## Computed formation energy, density of states near the Fermi level and mean nearest-neighbour distance for crystals of space group Cmm2

For 15 crystals of space group Cmm2, the formation energy, density of states near the Fermi level and mean nearest-neighbour distance were calculated with PBE in GPAW 26.7.0 and are given in the table. The mean atomic mass follows from the chemical formula alone.

<table>
<tr><th>crystal</th><th>mean atomic mass (u)</th><th>formation energy (eV/atom)</th><th>DOS within 0.2 eV of the Fermi level (states/eV per atom)</th><th>mean nearest-neighbour distance (Å)</th></tr>
<tr><td>TaAgW2</td><td>164</td><td>0.216</td><td>0.602</td><td>2.7452</td></tr>
<tr><td>TiTaW2</td><td>149</td><td>0.008</td><td>1.179</td><td>2.7437</td></tr>
<tr><td>ReMo</td><td>141</td><td>0.122</td><td>0.925</td><td>2.7075</td></tr>
<tr><td>Nb2WMo</td><td>116</td><td>−0.053</td><td>0.661</td><td>2.7477</td></tr>
<tr><td>Nb2WMo3</td><td>110</td><td>−0.062</td><td>0.544</td><td>2.7493</td></tr>
<tr><td>Zn3Cd3Te2C2</td><td>81</td><td>0.431</td><td>0.232</td><td>2.3054</td></tr>
<tr><td>NbW2MoC4</td><td>76</td><td>−0.209</td><td>0.375</td><td>2.2006</td></tr>
<tr><td>Ta2NbMoC4</td><td>75</td><td>−0.215</td><td>0.710</td><td>2.2349</td></tr>
<tr><td>Hf2NbMoC4</td><td>74</td><td>−0.127</td><td>0.729</td><td>2.2360</td></tr>
<tr><td>Si5Sn2Pb</td><td>73</td><td>0.229</td><td>0.076</td><td>2.5090</td></tr>
<tr><td>Si3Ge2PbC2</td><td>58</td><td>0.455</td><td>0.321</td><td>2.1210</td></tr>
<tr><td>TaSi3Ge2C2</td><td>54</td><td>0.323</td><td>0.375</td><td>2.0574</td></tr>
<tr><td>HfSi3Ge2C2</td><td>54</td><td>0.188</td><td>0.278</td><td>2.0711</td></tr>
<tr><td>Si3Ge2SnC2</td><td>47</td><td>0.379</td><td>0.224</td><td>2.0983</td></tr>
<tr><td>Ti2NbMoC4</td><td>42</td><td>−0.150</td><td>0.814</td><td>2.1859</td></tr>
</table>

Among these crystals, the mean nearest-neighbour distance is largest for Nb2WMo3 (2.7493 Å) and smallest for TaSi3Ge2C2 (2.0574 Å). As a tendency, the mean nearest-neighbour distance increases with the mean atomic mass. An exception appears when TiTaW2 is compared with Nb2WMo3. With a mean atomic mass of 149 u against 110 u, TiTaW2 has the higher mean atomic mass, while its mean nearest-neighbour distance (2.7437 Å) is smaller than that of Nb2WMo3 (2.7493 Å).